Maximum gap near the Fermi level and maximum atomic spin moment of point defects in crystals that contain oxygen

Below are 6 point defects in crystals that contain oxygen. Their maximum gap near the Fermi level and maximum atomic spin moment were calculated using LDA as implemented in CP2K 2026.2. Relaxation of the structures had been done with PBEsol ahead of these runs.

| crystal | crystal structure | defect | max. gap near the Fermi level (eV) | max. spin moment of an atom (μB) |
|---|---|---|---|---|
| CdSO4 | Pmn2_1 | P-doped, cell of 24 atoms | 0.802 | 0.90 |
| MnCO3 | R-3c | Ga-doped, cell of 40 atoms | 0.832 | 4.75 |
| Mg3MnO4 | C2/m | Mg-on-Mn antisite, cell of 32 atoms | 1.225 | 4.72 |
| Zn2Al3GaO8 | R-3m | N-doped, cell of 28 atoms | 2.542 | 0.61 |
| AlPO4 | I-4 | Al-on-P antisite, −1.5% biaxial strain in the (001) plane, cell of 48 atoms | 5.108 | 0.50 |
| SiO2 | P3_221 | 16.7% N | 5.285 | 0.87 |

The maximum atomic spin moment ranges from 0.50 μB for the Al-on-P antisite in AlPO4 to 4.75 μB for Ga-doped MnCO3. The maximum atomic spin moment generally runs against the maximum gap near the Fermi level: where one is larger, the other is usually smaller. One exception is Ga-doped MnCO3, whose maximum gap near the Fermi level of 0.832 eV is larger than the 0.802 eV of P-doped CdSO4, whilst its maximum atomic spin moment, 4.75 μB, is larger than 0.90 μB.